Listed in this table are 16 crystals that contain tellurium, together with their mean nearest-neighbour distance and minimum direct gap. All values were calculated with PBEsol using SIESTA.

\begin{tabular}{lrr}
\hline
crystal & mean nearest-neighbour distance (Å) & minimum direct gap (eV) \\
\hline
MgCdTe2 (P-4m2) & 2.8089 & 1.51 \\
Zn3CdTe4 (Pmm2) & 2.6733 & 1.07 \\
Zn3HgTe4 (R3m) & 2.6382 & 0.64 \\
BeCdTeSe (P3m1) & 2.4706 & 0.54 \\
Cd2TeSe (R3m) & 2.6968 & 0.23 \\
LiInTeSe (P3m1) & 2.8540 & 0.58 \\
MgCdTe2 (R3m) & 2.8103 & 1.37 \\
Zn4Te3Se (R3m) & 2.5796 & 0.72 \\
AlGaHgTe4 (I-4) & 2.6654 & 1.16 \\
KNaGa2Te4 (I422) & 2.8653 & 0.45 \\
GaInCu2Te4 (I-4) & 2.6036 & 0.22 \\
AlGaAg2Te4 (I-4) & 2.6664 & 0.70 \\
KInTe2 (I4/mcm) & 3.0428 & 1.04 \\
AlInHgTe4 (I-4) & 2.6939 & 0.95 \\
NaYTeSe (R3m) & 2.9568 & 2.15 \\
CdTe (P6\_422) & 2.8557 & 0.34 \\
\hline
\end{tabular}

The values of the mean nearest-neighbour distance and those of the minimum direct gap vary independently of one another, as far as this table shows. The largest mean nearest-neighbour distance in the table belongs to KInTe2 (3.0428 Å). The smallest is that of BeCdTeSe (2.4706 Å).

Calculations of this kind do not show whether all of these crystals can be made, and some of them exist only on paper.